**Density of states near the Fermi level and formation energy of crystals that contain tantalum**

For 12 crystals that contain tantalum I calculated the density of states near the Fermi level and formation energy with r2SCAN, running the calculations in VASP 6.6.1. The table lists the results. The column with the mean atomic mass comes from the formulas, not from the calculations.

| crystal | structure | DOS within 0.2 eV of the Fermi level (states/eV per atom) | mean atomic mass (u) | formation energy (eV/atom) |
|---|---|---|---|---|
| TaNbAs2 | R-3m | 0.84 | 105.9 | -0.19 |
| TaMoSi2 | R-3m | 0.82 | 83.3 | 0.14 |
| Ti3TaGe2 | I4mm | 0.70 | 78.3 | -0.56 |
| ZrTaV2Si4 | Pmm2 | 0.60 | 60.8 | -0.31 |
| TaWMo | Fmm2 | 0.47 | 153.6 | -0.08 |
| HfTiTa2Si4 | Pmm2 | 0.44 | 87.6 | -0.32 |
| TaW2 | Fmmm | 0.43 | 182.9 | -0.07 |
| TaV2MoO6 | R3 | 0.41 | 47.5 | -2.41 |
| TaNb3C2N2 | I4/mmm | 0.40 | 64.0 | -0.92 |
| TiTaNb2C4 | P4mm | 0.33 | 57.8 | -0.82 |
| ZrTa2Si6 | C222 | 0.21 | 69.1 | -0.47 |
| BaTaPO2 | P4/mmm | 0.16 | 76.3 | -2.16 |

Crystals with a higher formation energy mostly have a higher mean atomic mass as well. Compare ZrTaV2Si4 with Ti3TaGe2. With -0.31 eV/atom against -0.56 eV/atom, ZrTaV2Si4 has a higher formation energy, yet its mean atomic mass of 60.8 u is lower than the 78.3 u of Ti3TaGe2. I find the highest formation energy for TaMoSi2 (0.14 eV/atom) and the lowest formation energy for TaV2MoO6 (-2.41 eV/atom).